## Computed band gaps of crystals of space group R-3m that contain sulfur

Using AM05 in VASP 6.6.1, we calculated the band gaps of 6 crystals of space group R-3m that contain sulfur, which the table below summarizes. The geometries entering these calculations had been relaxed with PBEsol. Mean atomic masses are obtained from the formula and are not results of the calculations.

```
crystal   band gap (eV)  mean atomic mass (u)
Co3Ge2S2            0.0                    55
NaTiS2              0.0                    34
ScMn3S4             0.0                    42
Pb7Se3S4            0.2                   130
CsLuS2              2.0                    93
CsLaS2              2.4                    84
```

The band gap mostly increases together with the mean atomic mass. The trend does not hold for Pb7Se3S4 and CsLaS2. Although the mean atomic mass of Pb7Se3S4 is higher (130 u compared with 84 u), its band gap is smaller, at 0.2 eV against 2.4 eV.